# Maximum zone-centre phonon frequency without LO shift and formation energy, crystals that contain potassium

Maximum zone-centre phonon frequency without LO shift and formation energy of 12 crystals that contain potassium, from PET-MAD-S 1.6 calculations in UPET.

| crystal | structure | max. phonon at Γ, no LO shift (cm⁻¹) | formation energy (eV/atom) |
|---|---|---|---|
| K2GeBr6 | P4/mnc | 220.73 | −1.351 |
| K5LiSe3 | P-62m | 389.98 | −1.204 |
| KIn2TlC2 | P-6m2 | 505.27 | 0.746 |
| K2S3 | Cmc2_1 | 462.34 | −1.004 |
| K2InAs | P6_3/mmc | 134.19 | −0.296 |
| K6Br3N | Fm-3m | 326.52 | −1.034 |
| KNa2BiF6 | Fm-3m | 493.97 | −2.549 |
| K2SnAs2 | Ibam | 230.92 | −0.540 |
| KSrN | P4_2/mmc | 503.46 | 0.233 |
| K2IBr | P4/mmm | 140.36 | −1.908 |
| CsKCa2Sb2 | Pmmm | 180.13 | −0.700 |
| KNa2InF6 | Fm-3m | 549.59 | −2.744 |

KIn2TlC2 has the highest formation energy (0.746 eV/atom), and KNa2InF6 has the lowest formation energy (−2.744 eV/atom). Here, knowing formation energy says little about maximum zone-centre phonon frequency without LO shift.